Calculated gap between filled and empty levels and change in volume per atom for point defects in crystals that contain zinc

All values in the following table come from r2SCAN calculations in the unnamed plane-wave code and give the gap between filled and empty levels and change in volume per atom of 10 point defects in crystals that contain zinc.

```
crystal     crystal structure                      defect  gap between filled and empty levels (eV)  change in volume (%)
ZnIn2SnAs4              I-42m   P-doped, cell of 32 atoms                                       0.2                -0.663
ZnCu2SiSe4             Pmn2_1                      25% Cd                                       0.9                 1.511
ZnCu2GeS4              Pmn2_1                    12.5% Ga                                       0.0                 0.588
ZnAg2SiS4                  Pc  As-doped, cell of 32 atoms                                       0.5                 0.787
ZrZnN2                   P3m1   P-doped, cell of 36 atoms                                       2.1                 2.683
ZnCdTe2                  P3m1  Ga-doped, cell of 36 atoms                                       0.0                 1.096
ZnSiN2                  I-42d  In-doped, cell of 32 atoms                                       0.0                 2.858
Zn2GaAgSe4              I-42m  Pb-doped, cell of 32 atoms                                       0.0                 2.994
ZnSnAs2                 I-42d  Cd-doped, cell of 32 atoms                                       0.3                 1.479
ZnS                  wurtzite   C-doped, cell of 48 atoms                                       0.7                -1.370
```

Knowing the change in volume per atom of a crystal here does not tell you much about its gap between filled and empty levels, since the two are not related in any obvious way.